We calculated the mean nearest-neighbour distance and density of 9 crystals that contain aluminium. The calculations used PBEsol and were run in CP2K. The mean atomic mass column is not computed. It is fixed by the chemical formula.

```
crystal        structure  mean nearest-neighbour distance (Å)  mean atomic mass (u)  density (g/cm³)
AlN             wurtzite                               1.8982                 20.49             3.22
Al3CoCu             P3m1                               2.4172                 40.69             4.84
Al8CoCuPt2          Cmmm                               2.5027                 60.71             6.10
AlSb                Pa-3                               2.6712                 74.37             4.52
Al4Ni3Ru          P4/mmm                               2.5031                 48.13             6.54
MnAl              P4/mmm                               2.6018                 40.96             5.26
Al2Cu       antifluorite                               2.4910                 39.17             4.10
Al4NiCu2Rh          Pmm2                               2.5271                 49.58             6.40
TaAl2           fluorite                               2.6982                 78.30             6.45
```

Of all crystals in the table, TaAl2 has the largest mean nearest-neighbour distance and AlN the smallest. As a tendency, the mean atomic mass is higher in crystals whose mean nearest-neighbour distance is larger. MnAl and Al8CoCuPt2 break the tendency. With 2.6018 Å, MnAl has a larger mean nearest-neighbour distance than Al8CoCuPt2, which has 2.5027 Å. Yet the mean atomic mass of MnAl, 40.96 u, is lower than that of Al8CoCuPt2, 60.71 u.